Worked example on point defects in crystals that contain platinum: change in volume per atom and distance to the site's neighbours

The values in the table were not taken from experiment but calculated with PET-MAD-S 1.6 in UPET: they gave the change in volume per atom and distance to the site's neighbours of 12 point defects in crystals that contain platinum.

| crystal | crystal structure | defect | change in volume (%) | mean distance to neighbours (Å) |
|---|---|---|---|---|
| ScInPdPt | F-43m | Ge-doped, cell of 32 atoms | -0.895 | 2.717 |
| In2Pt | antifluorite | 3.85% Ga | -0.760 | 2.656 |
| NiPt3Si4 | P2_1/m | 6.25% Cu | -0.585 | 2.586 |
| LaGa2PtIr | Cmme | Zn-doped, cell of 30 atoms | 0.082 | 2.539 |
| GaPt6Sn | P4/mmm | As-doped, cell of 32 atoms | 0.134 | 2.818 |
| K2PtC2 | P-3m1 | 25% Au, +2% biaxial strain in the (0001) plane | 0.141 | 1.985 |
| Ti3Pt | Pm-3n | Mg-doped, cell of 32 atoms | 0.238 | 2.931 |
| PtRu5 | P-6m2 | Ag-doped, +1.5% biaxial strain in the (0001) plane, cell of 24 atoms | 0.510 | 2.746 |
| PtIrSiGe | Pm | 25% Al | 0.642 | 2.646 |
| PtIr6 | R-3m | 4.17% In | 0.882 | 2.766 |
| CoPtSi2 | Pmc2_1 | 25% Au | 1.480 | 2.668 |
| Ni3PtSi8 | P4/mmm | Pd-doped, cell of 24 atoms | 3.087 | 2.459 |

Knowing the change in volume per atom of a crystal in this set did not tell us much about its distance to the site's neighbours.